For each of 8 point defects in crystals that contain silicon, the gap between filled and empty levels and maximum atomic spin moment given in the table were obtained from PW91 calculations carried out with SIESTA. Prior to these calculations, all structures were relaxed with PBE.

```
crystal     crystal structure                                                                     defect  gap between filled and empty levels (eV)  max. spin moment of an atom (μB)
Y2Si2O7                  C2/m                                               Si vacancy, cell of 32 atoms                                      0.42                             0.942
SiC7                    P-42m  H interstitial, +0.8% biaxial strain in the (001) plane, cell of 33 atoms                                      0.32                             0.368
SiSnC2                   P3m1                                                                   16.7% Bi                                      0.19                             0.612
Mg2SiGeN4                  Pc                                                  O-doped, cell of 32 atoms                                      0.11                             0.375
Si3N4                    P31c                                                  S-doped, cell of 28 atoms                                      0.11                             0.230
Si5GeN8                  R-3m                                                 Sb-doped, cell of 56 atoms                                      0.00                             0.219
Si3GeSn2N8                 C2                                                 In-doped, cell of 28 atoms                                      0.00                             0.262
CdSiN2                    R3m                                                 Cu-doped, cell of 28 atoms                                      0.00                             0.329
```

- The Si vacancy in Y2Si2O7 shows the largest maximum atomic spin moment in the set, 0.942 μB, while the smallest maximum atomic spin moment, 0.219 μB, is found for Sb-doped Si5GeN8.
- A positive relation between maximum atomic spin moment and gap between filled and empty levels is apparent. Crystals whose maximum atomic spin moment is larger generally have a larger gap between filled and empty levels, though not in every case.
- An exception is Cu-doped CdSiN2. Its maximum atomic spin moment (0.329 μB) is larger than that of S-doped Si3N4 (0.230 μB), yet its gap between filled and empty levels, 0.00 eV, is smaller than the 0.11 eV of S-doped Si3N4.
- The H interstitial in SiC7 and O-doped Mg2SiGeN4 have nearly the same maximum atomic spin moment (0.368 μB and 0.375 μB), yet their gap between filled and empty levels values differ clearly, at 0.32 eV against 0.11 eV.